**Maximum zone-centre phonon frequency without LO shift and shear modulus of crystals that contain lead**

For 7 crystals that contain lead, the maximum zone-centre phonon frequency without LO shift and shear modulus were calculated with MACE-MPA-0. The calculations were run in MACE 0.3.16, and the results are collected in the table below. The column of mean atomic masses is derived from the formula, not from the calculations.

| crystal | max. phonon at Γ, no LO shift (cm⁻¹) | mean atomic mass (u) | shear modulus (GPa) |
|---|---|---|---|
| ZrHfPb2O6 (R3m) | 755.1 | 78 | 57.28 |
| LiAlPb2O6 (P-31m) | 659.6 | 54 | 61.07 |
| Hf4ZnPbC2 (P-6m2) | 439.0 | 126 | 75.94 |
| Mg2PbP2 (P-4m2) | 247.1 | 64 | 12.96 |
| Ge3Sn7Pb2 (P3m1) | 208.6 | 122 | 10.39 |
| GePb9 (R3m) | 154.2 | 194 | 5.33 |
| SnPb4Te2Se3 (R3m) | 152.4 | 144 | 20.88 |

Crystals with a higher mean atomic mass tend to have a lower maximum zone-centre phonon frequency without LO shift. The tendency does not hold for ZrHfPb2O6 and LiAlPb2O6. Of the two, ZrHfPb2O6 has the higher mean atomic mass, at 78 u compared with 54 u. Its maximum zone-centre phonon frequency without LO shift, however, is higher: 755.1 cm⁻¹ compared with 659.6 cm⁻¹. The maximum zone-centre phonon frequency without LO shift ranges from 152.4 cm⁻¹ for SnPb4Te2Se3 to 755.1 cm⁻¹ for ZrHfPb2O6.